For 9 point defects in crystals that contain silicon, the distance to the site's neighbours and change in volume per atom were calculated with RPBE in VASP. The results are listed in the table below.

| crystal | crystal structure | defect | mean distance to neighbours (Å) | change in volume (%) |
|---|---|---|---|---|
| CoNiSi2Ge2 | R3m | Pd-doped, cell of 24 atoms | 2.5365 | 3.4 |
| Si2GeC | P6_3mc | 25% Ga | 2.0798 | 2.9 |
| Zr3HfSi4S4 | I4mm | 25% As | 2.6982 | 1.4 |
| SiGe7 | P-43m | P-doped, cell of 32 atoms | 2.4941 | 0.9 |
| Si3Ge | P3m1 | Al-doped, cell of 36 atoms | 2.4685 | 0.7 |
| SiGe4 | I-4m2 | P-doped, cell of 50 atoms | 2.4049 | -0.2 |
| Si8Ge7C | Amm2 | 14.3% As | 2.4365 | -0.2 |
| Si2SnC3 | P3m1 | N-doped, cell of 24 atoms | 2.0664 | -1.0 |
| HfSiO4 | F-43m | Ag-doped, cell of 24 atoms | 1.9800 | -2.4 |

- Crystals with a larger distance to the site's neighbours tend to have a larger change in volume per atom.
- Compare Al-doped Si3Ge (distance to the site's neighbours 2.4685 Å, change in volume per atom 0.7 %) with Si2GeC with 25% Ga (distance to the site's neighbours 2.0798 Å, change in volume per atom 2.9 %). The distance to the site's neighbours is larger for Al-doped Si3Ge, but the change in volume per atom is smaller, contrary to the tendency.
- The change in volume per atom ranges from -2.4 % for Ag-doped HfSiO4 to 3.4 % for Pd-doped CoNiSi2Ge2.